### Films that contain aluminium: ionisation energy, electron affinity and minimum direct gap

We calculated ionisation energy, electron affinity and minimum direct gap for 9 films that contain aluminium. The method was PBEsol. The program was GPAW. The results are listed below. The crystal structures were relaxed with r2SCAN before these calculations.

```json
[
  {"crystal": "AlN(001)", "crystal structure": "rock salt", "film": "14.2 Å", "ionisation energy (eV)": 4.88, "electron affinity (eV)": 1.153, "minimum direct gap (eV)": 3.770},
  {"crystal": "AlInAsP(100)", "crystal structure": "Pmn2_1", "film": "4.1 Å", "ionisation energy (eV)": 5.53, "electron affinity (eV)": 3.625, "minimum direct gap (eV)": 1.907},
  {"crystal": "Al2Ga2AsP3(010)", "crystal structure": "Cm", "film": "3.9 Å", "ionisation energy (eV)": 5.67, "electron affinity (eV)": 3.630, "minimum direct gap (eV)": 2.193},
  {"crystal": "AlGa2Sb2As(11-20)", "crystal structure": "P3m1", "film": "8.5 Å", "ionisation energy (eV)": 4.70, "electron affinity (eV)": 3.879, "minimum direct gap (eV)": 1.006},
  {"crystal": "AlIn2Sb3(010)", "crystal structure": "Imm2", "film": "20.3 Å", "ionisation energy (eV)": 4.48, "electron affinity (eV)": 3.880, "minimum direct gap (eV)": 0.601},
  {"crystal": "AlGa2P3(100)", "crystal structure": "C2", "film": "11.6 Å", "ionisation energy (eV)": 5.39, "electron affinity (eV)": 4.220, "minimum direct gap (eV)": 1.198},
  {"crystal": "AlIn2Sb2As(010)", "crystal structure": "Imm2", "film": "19.8 Å", "ionisation energy (eV)": 4.59, "electron affinity (eV)": 4.309, "minimum direct gap (eV)": 0.279},
  {"crystal": "Al3SbPN(010)", "crystal structure": "Cm", "film": "5.4 Å", "ionisation energy (eV)": 4.93, "electron affinity (eV)": 4.582, "minimum direct gap (eV)": 0.490},
  {"crystal": "Al2GaAsP2(010)", "crystal structure": "Imm2", "film": "5.9 Å", "ionisation energy (eV)": 5.40, "electron affinity (eV)": 5.021, "minimum direct gap (eV)": 0.527}
]
```

The minimum direct gap ranges from 0.279 eV for AlIn2Sb2As(010) to 3.770 eV for AlN(001). Crystals with a larger electron affinity mostly have a smaller minimum direct gap. Al2GaAsP2(010) and AlIn2Sb2As(010) run against this tendency. The electron affinity of Al2GaAsP2(010) is larger, at 5.021 eV against 4.309 eV. Yet its minimum direct gap is larger, at 0.527 eV against 0.279 eV. The 4 crystals that contain antimony have a mean minimum direct gap of 0.594 eV. The others have a mean of 1.919 eV.